We list below the band gap and lattice parameter a of 10 crystals of space group Pmm2 that contain sulfur. None of these numbers is measured: all come from PBE calculations run in GPAW 26.7.0.

| crystal | band gap (eV) | a (Å) |
|---|---|---|
| Ta2S5 | 0.00 | 4.701 |
| ZrWS2 | 0.00 | 3.299 |
| Ta2Nb2TeC2S | 0.00 | 3.108 |
| ZrMoS2 | 0.00 | 3.312 |
| CdHg3Te3S | 0.00 | 4.583 |
| Mg3CdTe3S | 1.44 | 4.472 |
| NaYSO | 1.93 | 3.827 |
| Sn2SeS | 0.00 | 4.186 |
| ZrCrS2 | 0.00 | 3.329 |
| Pb4Te2SeS | 0.43 | 4.453 |

The lattice parameter a ranges from 3.108 Å for Ta2Nb2TeC2S up to 4.701 Å for Ta2S5. For these crystals, the band gap does not rise or fall in any regular way with the lattice parameter a.